# Computed maximum atomic spin moment, band gap and mean nearest-neighbour distance of crystals that contain oxygen

This table holds calculated values, not measured ones: the maximum atomic spin moment, band gap and mean nearest-neighbour distance of 6 crystals that contain oxygen, obtained with PBEsol in SIESTA. Unlike the other columns, the mean atomic mass follows from the formula alone.

| crystal | structure | mean atomic mass (u) | max. spin moment of an atom (μB) | band gap (eV) | mean nearest-neighbour distance (Å) |
|---|---|---|---|---|---|
| Cr3Co2O5 | R-3m | 35.4 | 3.522 | 0.0 | 2.0675 |
| CrAg2O2 | P-3m1 | 59.9 | 2.513 | 0.0 | 2.0627 |
| MnFeSb2O6 | R3 | 45.0 | 3.530 | 0.0 | 1.9926 |
| Nb2VWO8 | Cmm2 | 45.7 | 1.578 | 0.0 | 1.9670 |
| V3WO8 | C2/m | 38.7 | 1.397 | 0.0 | 1.9374 |
| SrNi2O6 | P-31m | 33.4 | 0.293 | 0.0 | 1.9004 |

The largest mean nearest-neighbour distance in the table belongs to Cr3Co2O5, at 2.0675 Å, and the smallest to SrNi2O6, at 1.9004 Å. A larger maximum atomic spin moment usually goes with a larger mean nearest-neighbour distance here. MnFeSb2O6 and Cr3Co2O5 go against this: with 3.530 μB against 3.522 μB, MnFeSb2O6 has the larger maximum atomic spin moment, while its mean nearest-neighbour distance (1.9926 Å) is smaller than that of Cr3Co2O5 (2.0675 Å).